Calculated densities of states near the Fermi level for crystals that contain tantalum

I calculated the densities of states near the Fermi level of 20 crystals that contain tantalum with LAK in VASP, and the table below lists the results. The geometries come from an earlier relaxation with PBE. The mean atomic mass is not a result of the calculations. It follows directly from the formula.

```json
[
  {"crystal": "TaFeNiPt", "structure": "P4mm", "DOS within 0.2 eV of the Fermi level (states/eV per atom)": 0.79, "mean atomic mass (u)": 122.64},
  {"crystal": "TaMoN2", "structure": "P3m1", "DOS within 0.2 eV of the Fermi level (states/eV per atom)": 0.53, "mean atomic mass (u)": 76.23},
  {"crystal": "Ta2N", "structure": "P6_3/mmc", "DOS within 0.2 eV of the Fermi level (states/eV per atom)": 0.48, "mean atomic mass (u)": 125.30},
  {"crystal": "TiTaSi2", "structure": "Cmmm", "DOS within 0.2 eV of the Fermi level (states/eV per atom)": 0.48, "mean atomic mass (u)": 71.25},
  {"crystal": "TaMoN2", "structure": "P-3m1", "DOS within 0.2 eV of the Fermi level (states/eV per atom)": 0.40, "mean atomic mass (u)": 76.23},
  {"crystal": "TaVN2", "structure": "P-3m1", "DOS within 0.2 eV of the Fermi level (states/eV per atom)": 0.40, "mean atomic mass (u)": 64.98},
  {"crystal": "Ta2Nb3C5", "structure": "R-3m", "DOS within 0.2 eV of the Fermi level (states/eV per atom)": 0.35, "mean atomic mass (u)": 70.07},
  {"crystal": "SrMgTa2N4", "structure": "I-4m2", "DOS within 0.2 eV of the Fermi level (states/eV per atom)": 0.34, "mean atomic mass (u)": 66.23},
  {"crystal": "Zr2HfTaN4", "structure": "P4mm", "DOS within 0.2 eV of the Fermi level (states/eV per atom)": 0.33, "mean atomic mass (u)": 74.74},
  {"crystal": "TaNbC2", "structure": "R-3m", "DOS within 0.2 eV of the Fermi level (states/eV per atom)": 0.32, "mean atomic mass (u)": 74.47},
  {"crystal": "TiTaO4", "structure": "P-4m2", "DOS within 0.2 eV of the Fermi level (states/eV per atom)": 0.30, "mean atomic mass (u)": 48.80},
  {"crystal": "TaSnPbC", "structure": "Pmm2", "DOS within 0.2 eV of the Fermi level (states/eV per atom)": 0.29, "mean atomic mass (u)": 129.72},
  {"crystal": "TiTaSi2Ge2", "structure": "F222", "DOS within 0.2 eV of the Fermi level (states/eV per atom)": 0.27, "mean atomic mass (u)": 71.71},
  {"crystal": "Sr2HfTaO6", "structure": "C2/m", "DOS within 0.2 eV of the Fermi level (states/eV per atom)": 0.23, "mean atomic mass (u)": 63.07},
  {"crystal": "Ba2HfTaO6", "structure": "P4/mmm", "DOS within 0.2 eV of the Fermi level (states/eV per atom)": 0.21, "mean atomic mass (u)": 73.01},
  {"crystal": "TaNbC2", "structure": "P-6m2", "DOS within 0.2 eV of the Fermi level (states/eV per atom)": 0.21, "mean atomic mass (u)": 74.47},
  {"crystal": "TaAlN2", "structure": "P-3m1", "DOS within 0.2 eV of the Fermi level (states/eV per atom)": 0.20, "mean atomic mass (u)": 58.99},
  {"crystal": "Ta2VCN2", "structure": "Amm2", "DOS within 0.2 eV of the Fermi level (states/eV per atom)": 0.19, "mean atomic mass (u)": 75.48},
  {"crystal": "Sr2LaTaAs4", "structure": "C2/m", "DOS within 0.2 eV of the Fermi level (states/eV per atom)": 0.13, "mean atomic mass (u)": 99.35},
  {"crystal": "Ba2TaSnO6", "structure": "P4/mmm", "DOS within 0.2 eV of the Fermi level (states/eV per atom)": 0.10, "mean atomic mass (u)": 67.03}
]
```

In this set the mean atomic mass does not follow the density of states near the Fermi level in any clear way. The density of states near the Fermi level ranges from 0.10 states/eV per atom for Ba2TaSnO6 to 0.79 states/eV per atom for TaFeNiPt. Mean density of states near the Fermi level: 0.21 states/eV per atom over the 4 crystals that contain oxygen, 0.36 states/eV per atom over the rest.